# Computed formation energy, density and mean nearest-neighbour distance for crystals that contain selenium

Below are 10 crystals that contain selenium with their formation energy, density and mean nearest-neighbour distance. The values come from calculations with WC, run in SIESTA 5.4.2. The mean atomic mass comes from the chemical formula, not from the calculations.

| crystal | structure | mean atomic mass (u) | formation energy (eV/atom) | density (g/cm³) | mean nearest-neighbour distance (Å) |
|---|---|---|---|---|---|
| Zn3SeS2 | P3m1 | 56.5 | -0.7293 | 4.533 | 2.35 |
| MgZn2Se2S | P3m1 | 57.5 | -0.8331 | 5.258 | 2.59 |
| GeSb2Te2Se2 | Imm2 | 104.2 | -0.0771 | 5.897 | 2.75 |
| Cd3Hg2SeS4 | R3m | 94.6 | -0.4815 | 6.001 | 2.56 |
| Ge3Te2Se | I4/mmm | 92.0 | -0.1484 | 6.051 | 2.88 |
| NbSeO | Cmmm | 62.6 | -1.5825 | 6.318 | 2.23 |
| GaIn3Te3Se | Immm | 109.5 | -0.3277 | 6.598 | 2.94 |
| HfPtSn2Se8 | C2/m | 103.6 | -0.5789 | 6.678 | 2.61 |
| Au2HgSiSe4 | I-42m | 117.3 | -0.0199 | 7.702 | 2.44 |
| Ta3NbGe2Se2 | C2 | 117.4 | -0.3841 | 11.119 | 2.61 |

In general, the higher the mean atomic mass, the higher the density. One exception is GeSb2Te2Se2 against NbSeO. GeSb2Te2Se2 has the higher mean atomic mass (104.2 u against 62.6 u), but its density is lower: 5.897 g/cm³ against 6.318 g/cm³. The volume per atom of GeSb2Te2Se2 is 29.339 Å³. That of NbSeO is 16.459 Å³. This difference makes GeSb2Te2Se2 less dense, even with its heavier atoms. Density is mean atomic mass over volume per atom.